Computed lattice parameter a, maximum zone-centre phonon frequency without LO shift and minimum optical phonon frequency across crystals of the Cu3Au type that contain gallium

For 6 crystals of the Cu3Au type that contain gallium, the lattice parameter a, maximum zone-centre phonon frequency without LO shift and minimum optical phonon frequency were calculated with PBEsol, using the unnamed code, and the results are collected in the table. The column of mean atomic mass comes from the formula, not from the calculations.

```
crystal  a (Å)  max. phonon at Γ, no LO shift (cm⁻¹)  mean atomic mass (u)  min. optical phonon at Γ (cm⁻¹)
YGa3     4.208                                212.25                 74.52                            91.99
MgGa3    4.138                                227.81                 58.37                            98.68
ScGa3    4.049                                254.79                 63.53                           132.51
LiGa3    3.992                                317.23                 54.03                            95.16
TiGa3    3.932                                250.27                 64.26                           146.45
Ga3Rh    3.882                                192.98                 78.02                            26.03
```

Crystals with a higher mean atomic mass tend to have a lower maximum zone-centre phonon frequency without LO shift. The tendency does not hold for ScGa3 compared with MgGa3. With 63.53 u its mean atomic mass is higher than the 58.37 u of MgGa3, while its maximum zone-centre phonon frequency without LO shift of 254.79 cm⁻¹ is higher than 227.81 cm⁻¹. In the maximum zone-centre phonon frequency without LO shift column, the top value is found for LiGa3 and the bottom value for Ga3Rh, 317.23 cm⁻¹ and 192.98 cm⁻¹ respectively.